### On the density and volume per atom of crystals that contain carbon

We consider here 11 crystals that contain carbon, whose density and volume per atom were computed with r2SCAN in VASP 6.6.1 and are listed in the table that follows. The column giving the mean atomic mass is derived from the formula, not from the calculations.

```
crystal           density (g/cm³)  mean atomic mass (u)  volume per atom (Å³)
Ta2CN (P-62m)              13.635                  97.0                 11.81
Mo3P2C (R32)                7.637                  60.3                 13.11
TiNbW2C4 (Pmm2)            10.654                  69.6                 10.84
HfSiC2 (P6_3mc)             7.325                  57.6                 13.07
Nb6CN2 (P-3m1)              7.980                  66.4                 13.81
HfTaVC2 (R3m)              11.548                  86.9                 12.49
CrBC (P-6m2)                5.582                  24.9                  7.42
HfV5CN5 (P3m1)              7.661                  42.9                  9.31
TiSnPbC (P3m1)              7.557                  96.4                 21.19
VSiC2 (P3m1)                3.945                  25.8                 10.84
HfTaAlC (P6_3mc)           10.849                  99.6                 15.25
```

On the whole, crystals with a larger volume per atom also have a higher mean atomic mass, though the tendency is not without exceptions. The tendency does not hold for Nb6CN2 and Ta2CN. Although the volume per atom of Nb6CN2 is larger (13.81 Å³ as against 11.81 Å³), its mean atomic mass of 66.4 u is lower than the 97.0 u of Ta2CN. Of the crystals in the table, TiSnPbC has the largest volume per atom, at 21.19 Å³, and CrBC the smallest, at 7.42 Å³.